### Calculated minimum direct gap and formation energy of crystals that contain strontium

What follows is a table of 14 crystals that contain strontium with their minimum direct gap and formation energy, each value calculated with r2SCAN in VASP 6.6.1.

| crystal | minimum direct gap (eV) | formation energy (eV/atom) |
|---|---|---|
| Sr2HfTiO6 (I4/m) | 3.1 | -3.60 |
| SrHfO3 (Pnma) | 4.8 | -3.75 |
| Sr3Cd2O5 (Immm) | 0.7 | -2.17 |
| Sr3P4 (Fdd2) | 1.3 | -1.14 |
| Sr2TaInO6 (C2/m) | 4.6 | -3.00 |
| SrZnO2 (Cmcm) | 2.7 | -2.35 |
| SrVN2 (P2_1/c) | 0.5 | -1.31 |
| BaSrO2 (P4/mmm) | 2.6 | -2.81 |
| Sr2LiAuO4 (P4/mmm) | 1.7 | -2.12 |
| Sr3WO6 (Fm-3m) | 3.3 | -2.87 |
| Sr2CaHf3O9 (P4/mmm) | 4.7 | -3.67 |
| SrAl2P2 (P6_3/mmc) | 1.7 | -0.86 |
| Sr2GaSbO6 (I4/m) | 2.2 | -2.52 |
| Sr2PbO4 (I4/mmm) | 2.2 | -2.22 |

The largest minimum direct gap belongs to SrHfO3 and the smallest minimum direct gap belongs to SrVN2, with values of 4.8 eV and 0.5 eV. The formation energy tends to move opposite to the minimum direct gap, in the sense that crystals whose minimum direct gap is larger mostly have a lower formation energy. Not every pair fits, though. SrAl2P2 has a minimum direct gap of 1.7 eV and Sr3Cd2O5 one of 0.7 eV, so SrAl2P2 is the one with the larger minimum direct gap, and still its formation energy of -0.86 eV/atom is higher than the -2.17 eV/atom of Sr3Cd2O5. The 3 crystals that contain hafnium have a mean minimum direct gap of 4.2 eV, while the others average 2.1 eV.